Results for crystals of space group C2/m: minimum optical phonon frequency, mean nearest-neighbour distance, density and maximum zone-centre phonon frequency without LO shift

The table lists minimum optical phonon frequency, mean nearest-neighbour distance, density and maximum zone-centre phonon frequency without LO shift for 7 crystals of space group C2/m, calculated with PBEsol in VASP 6.6.1.

```
crystal,min. optical phonon at Γ (cm⁻¹),mean nearest-neighbour distance (Å),density (g/cm³),"max. phonon at Γ, no LO shift (cm⁻¹)"
Pb6TeSe2S3,31.2,2.98,8.08,193.3
Al3Cu,104.5,2.65,4.06,358.9
Hf3C2N,122.3,2.27,13.30,697.4
Sc4AlN5,206.6,2.17,4.31,654.5
TiRuSb2O6,-402.6,1.99,6.55,741.1
Al3InO6,125.2,1.83,4.49,852.9
Ca2As2O7,-74.4,1.81,3.57,906.7
```

In mean nearest-neighbour distance, the table spans from Ca2As2O7, at 1.81 Å, up to Pb6TeSe2S3, at 2.98 Å. There is a general tendency for a higher maximum zone-centre phonon frequency without LO shift to go with a smaller mean nearest-neighbour distance. The tendency does not hold for Hf3C2N and Sc4AlN5. Although the maximum zone-centre phonon frequency without LO shift of Hf3C2N is higher (697.4 cm⁻¹ compared with 654.5 cm⁻¹), its mean nearest-neighbour distance of 2.27 Å is larger than the 2.17 Å of Sc4AlN5.

In the table of phonon frequencies below, a negative value stands for an imaginary frequency, which means that the structure is not stable in this form.